# Films that contain antimony: ionisation energy and band gap

For 10 films that contain antimony I have put together the ionisation energy and band gap below. None of these numbers are measured. They come from LDA calculations run in CP2K.

```
crystal,crystal structure,film,ionisation energy (eV),band gap (eV)
GaInSbP(11-20),P3m1,4.2 Å,5.400,1.325
AlSb(110),zinc blende,4.4 Å,5.342,1.468
Al2InSbAs2(100),Imm2,4.2 Å,5.268,1.469
AlGa4Sb5(100),Imm2,4.3 Å,5.011,1.039
HgGeSb2(11-20),R3m,4.5 Å,5.000,0.484
Ga2BSb2As(100),Imm2,4.0 Å,4.935,0.924
AlBSb2(11-20),R3m,8.1 Å,4.934,0.416
In2SbAs(110),I-42d,6.7 Å,4.841,0.147
AlIn2SbP2(010),Imm2,10.7 Å,4.774,0.341
NaMgSb(001),P4/nmm,7.6 Å,3.411,1.210
```

There is a tendency for a larger band gap to go with a higher ionisation energy. It is a tendency, not a strict rule. An example that does not fit is NaMgSb(001), whose band gap of 1.210 eV is larger than the 0.484 eV of HgGeSb2(11-20), while its ionisation energy, at 3.411 eV, is lower than the 5.000 eV of HgGeSb2(11-20).

Al2InSbAs2(100) and GaInSbP(11-20) go against the trend as well. The band gap of Al2InSbAs2(100) is larger (1.469 eV compared with 1.325 eV), but its ionisation energy (5.268 eV) is lower than that of GaInSbP(11-20) (5.400 eV). Of the crystals in the table, GaInSbP(11-20) has the highest ionisation energy (5.400 eV) and NaMgSb(001) the lowest ionisation energy (3.411 eV).